For 15 crystals that contain selenium, the maximum zone-centre phonon frequency without LO shift and mean nearest-neighbour distance were calculated with PBE+D3(BJ) in VASP 6.6.1 and are given in the table.

<table>
<tr><th>crystal</th><th>max. phonon at Γ, no LO shift (cm⁻¹)</th><th>mean nearest-neighbour distance (Å)</th></tr>
<tr><td>AlInSe3 (Cm)</td><td>362.01</td><td>2.5311</td></tr>
<tr><td>Ga2SeS (P-6m2)</td><td>340.74</td><td>2.4065</td></tr>
<tr><td>As2Se2S (Cm)</td><td>320.87</td><td>2.4603</td></tr>
<tr><td>Sn2SeS3 (Cm)</td><td>319.59</td><td>2.6058</td></tr>
<tr><td>HfSeS (P-3m1)</td><td>318.51</td><td>2.6010</td></tr>
<tr><td>GeSn3Se4S4 (P3m1)</td><td>317.63</td><td>2.5672</td></tr>
<tr><td>NbWSe4 (P-6m2)</td><td>314.86</td><td>2.5645</td></tr>
<tr><td>MgIn2Se4 (I-42d)</td><td>284.95</td><td>2.6178</td></tr>
<tr><td>In2SeS (P-6m2)</td><td>273.14</td><td>2.5975</td></tr>
<tr><td>NbTeSe (P-3m1)</td><td>266.88</td><td>2.6570</td></tr>
<tr><td>La2SeS2 (P-3m1)</td><td>260.18</td><td>2.7452</td></tr>
<tr><td>In4TeSe2S (P3m1)</td><td>243.66</td><td>2.6810</td></tr>
<tr><td>Y2Se3 (R-3m)</td><td>222.06</td><td>2.7909</td></tr>
<tr><td>Zn3Te2Se (P3m1)</td><td>218.88</td><td>2.5419</td></tr>
<tr><td>BiAsTeSe2 (R3m)</td><td>197.90</td><td>2.8070</td></tr>
</table>

Of all entries, BiAsTeSe2 has the largest mean nearest-neighbour distance (2.8070 Å) and Ga2SeS the smallest mean nearest-neighbour distance (2.4065 Å). In general, the maximum zone-centre phonon frequency without LO shift is lower where the mean nearest-neighbour distance is larger. Compared with Zn3Te2Se, MgIn2Se4 goes against the tendency. Its mean nearest-neighbour distance is larger (2.6178 Å against 2.5419 Å), but its maximum zone-centre phonon frequency without LO shift is higher (284.95 cm⁻¹ against 218.88 cm⁻¹). Another exception concerns Sn2SeS3 and NbWSe4. The mean nearest-neighbour distance of Sn2SeS3 is larger (2.6058 Å against 2.5645 Å), but its maximum zone-centre phonon frequency without LO shift is higher (319.59 cm⁻¹ against 314.86 cm⁻¹ for NbWSe4). AlInSe3 and Zn3Te2Se have nearly the same mean nearest-neighbour distance (2.5311 Å and 2.5419 Å) but clearly different maximum zone-centre phonon frequencies without LO shift (362.01 cm⁻¹ and 218.88 cm⁻¹).